Debye temperatures of crystals that contain antimony

For 17 crystals that contain antimony, the Debye temperatures were calculated with PET-OMat-S. The calculations were done in UPET. The table shows the results. The mean atomic mass is not a calculated result. It follows directly from the chemical formula.

| crystal | mean atomic mass (u) | elastic Debye temperature (K) |
|---|---|---|
| GaSbO4 (C2/m) | 42.6 | 429.2 |
| Sr2VSbO6 (Pm) | 44.4 | 350.1 |
| Al2Ga2SbAsP2 (C2) | 56.5 | 363.1 |
| CaFeSbF (P4/nmm) | 59.2 | 282.6 |
| TiMn2Co4Sb (P4/nmm) | 64.4 | 442.4 |
| Ga2BSbAs2 (P3m1) | 70.3 | 343.8 |
| MnNi2Sb (P4_2/mmc) | 73.5 | 260.4 |
| Al2GaSb2As (Pm) | 73.7 | 289.4 |
| Ga4SbAs3 (Amm2) | 78.2 | 290.7 |
| Ga4Sb2AsP (Pm) | 78.5 | 282.1 |
| In4SbAsP2 (C2) | 89.7 | 237.7 |
| Al2GaInSb4 (I-42m) | 90.7 | 240.4 |
| AlGa2In2Sb5 (I-4m2) | 100.5 | 216.9 |
| Sr2Mg3CdBi2Sb2 (Cm) | 102.2 | 202.5 |
| Ga5BiSb4 (Cm) | 104.5 | 229.2 |
| GaInSb2 (C222) | 107.0 | 173.5 |
| Na2BiSbTe4 (C2/m) | 110.9 | 168.6 |

In most cases, a higher Debye temperature goes with a lower mean atomic mass. The trend does not hold for TiMn2Co4Sb and Sr2VSbO6. TiMn2Co4Sb has a Debye temperature of 442.4 K, while Sr2VSbO6 has 350.1 K. However, TiMn2Co4Sb has a mean atomic mass of 64.4 u, which is higher than the 44.4 u of Sr2VSbO6.

Likewise, Ga2BSbAs2 and CaFeSbF go against the tendency. The Debye temperature is higher for Ga2BSbAs2 (343.8 K) than for CaFeSbF (282.6 K). The mean atomic mass of Ga2BSbAs2 (70.3 u) is nevertheless higher than that of CaFeSbF (59.2 u). The mean Debye temperature differs between two groups. It is 200.1 K for the 3 crystals that contain bismuth. It is 300.2 K for the others.